The table lists the Young's modulus, formation energy and elastic constant C11 of 6 crystals of four elements. All values were calculated with PBE+D3(BJ)-ATM in the unnamed plane-wave code.

```
crystal	structure	Young's modulus (GPa)	formation energy (eV/atom)	C11 (GPa)
AlGaIn2S6	P-6m2	79.6	-0.73	114
AlGaIn2Se6	P-6m2	52.0	-0.46	84
Ba2ZrHfO6	P4/mmm	244.8	-3.39	314
ZrTiSe2S2	P3m1	62.5	-1.37	116
AlGaIn2O6	P-6m2	211.8	-2.03	277
Ba2ZrSnO6	P4/mmm	231.8	-2.84	283
```

In most cases, where the Young's modulus is higher, the formation energy is lower. Not all pairs follow the trend. AlGaIn2S6 has a higher Young's modulus than ZrTiSe2S2 (79.6 GPa vs. 62.5 GPa). Its formation energy is higher, though: -0.73 eV/atom vs. -1.37 eV/atom. Among the 3 crystals that contain oxygen, the mean Young's modulus is 229.5 GPa. Among the others it is 64.7 GPa.